Table of density of states near the Fermi level and work function for films with (11-20) faces that contain titanium

The calculations used LDA as implemented in CP2K 2026.2. They were carried out for 7 films with (11-20) faces that contain titanium. The table gives the resulting density of states near the Fermi level and work function. The geometries come from a prior relaxation with PBE.

| crystal | crystal structure | film | DOS within 0.2 eV of the Fermi level (states/eV per atom) | work function (eV) |
|---|---|---|---|---|
| Ti(11-20) | P6/mmm | 11.4 Å | 1.51 | 4.379 |
| Ti2PN(11-20) | R-3m | 6.4 Å | 0.60 | 4.300 |
| TiMoHN(11-20) | R3m | 5.9 Å | 0.72 | 3.752 |
| TiMoC(11-20) | P3m1 | 4.5 Å | 0.87 | 3.796 |
| Ti4CN3(11-20) | R-3m | 4.5 Å | 0.45 | 3.881 |
| ZrTiGe2(11-20) | P-6m2 | 7.9 Å | 0.66 | 4.317 |
| Ti2AlN(11-20) | P6_3/mmc | 6.0 Å | 0.72 | 3.378 |

The density of states near the Fermi level ranges from 0.45 states/eV per atom for Ti4CN3(11-20) to 1.51 states/eV per atom for Ti(11-20). The densities of states near the Fermi level and the work functions of these crystals appear unrelated. Split the table into the 4 crystals that contain nitrogen and the others. The mean density of states near the Fermi level is 0.62 states/eV per atom in the first group. It is 1.01 states/eV per atom in the second.